## Data set: crystals of space group P-43m and their volume per atom, Debye temperature, formation energy and Young's modulus

Below are 9 crystals of space group P-43m. Their volume per atom, Debye temperature, formation energy and Young's modulus were computed at the SevenNet-l3i5 level with SevenNet.

| crystal | volume per atom (Å³) | elastic Debye temperature (K) | formation energy (eV/atom) | Young's modulus (GPa) |
|---|---|---|---|---|
| In4P3N | 23.05 | 270.4 | −0.061 | 71 |
| GaIn3Sb4 | 34.89 | 161.1 | −0.120 | 36 |
| Ga4P3N | 18.14 | 340.4 | −0.244 | 85 |
| AlIn3N4 | 14.55 | 427.2 | −0.281 | 157 |
| B4P3N | 10.18 | 967.6 | −0.299 | 297 |
| Al4P3N | 17.71 | 484.5 | −0.674 | 97 |
| Y4Ni3PtSb4 | 22.14 | 254.2 | −0.995 | 93 |
| ZnCd3O4 | 15.83 | 257.4 | −1.097 | 63 |
| Y4NiPt3Sb4 | 23.57 | 238.2 | −1.151 | 97 |

The highest Young's modulus in the table belongs to B4P3N, at 297 GPa. The lowest belongs to GaIn3Sb4, at 36 GPa. The Young's modulus and the Debye temperature go roughly hand in hand here. A higher Young's modulus generally comes with a higher Debye temperature.

An exception to the trend: Y4NiPt3Sb4 has a higher Young's modulus than In4P3N (97 GPa against 71 GPa), but a lower Debye temperature (238.2 K against 270.4 K). Of the crystals in the table, 5 contain nitrogen. Their average Young's modulus is 141 GPa. For the remaining crystals the average is 72 GPa.